Formation energy, band gap and volume per atom in a set of crystals of space group I4/m that contain oxygen

The formation energy, band gap and volume per atom shown below were not measured but calculated, with PBEsol in VASP 6.6.1, for 10 crystals of space group I4/m that contain oxygen. One column needs no calculation at all: the mean atomic mass comes straight from the formula of each crystal.

```
crystal	formation energy (eV/atom)	band gap (eV)	volume per atom (Å³)	mean atomic mass (u)
Ca2TaBiO6	-2.539	2.39	13.97	56.6
TaInPb2O6	-1.932	2.23	13.56	80.6
Ca2ScVO6	-3.060	1.60	11.34	27.2
Ba2LaVO6	-2.927	1.55	14.94	56.1
Ba2VBiO6	-2.385	0.81	14.62	63.1
Sr2CaRuO6	-2.287	0.00	13.38	41.2
Sr2HfNbO6	-3.205	0.00	13.18	54.3
Sr2TiNbO6	-3.154	0.00	12.36	41.2
Sr2RuGeO6	-2.095	0.00	11.56	44.5
Sr2RuPbO6	-1.839	0.00	13.77	58.0
```

There is a clear trend between the volume per atom and the mean atomic mass. On the whole, the crystals with a larger volume per atom also show a higher mean atomic mass. Not every pair follows the trend, however. Ba2LaVO6 has a larger volume per atom than TaInPb2O6, with 14.94 Å³ compared with 13.56 Å³, but its mean atomic mass of 56.1 u is lower than the 80.6 u of TaInPb2O6. Of all the crystals listed, Ba2LaVO6 has the largest volume per atom (14.94 Å³) and Ca2ScVO6 the smallest (11.34 Å³).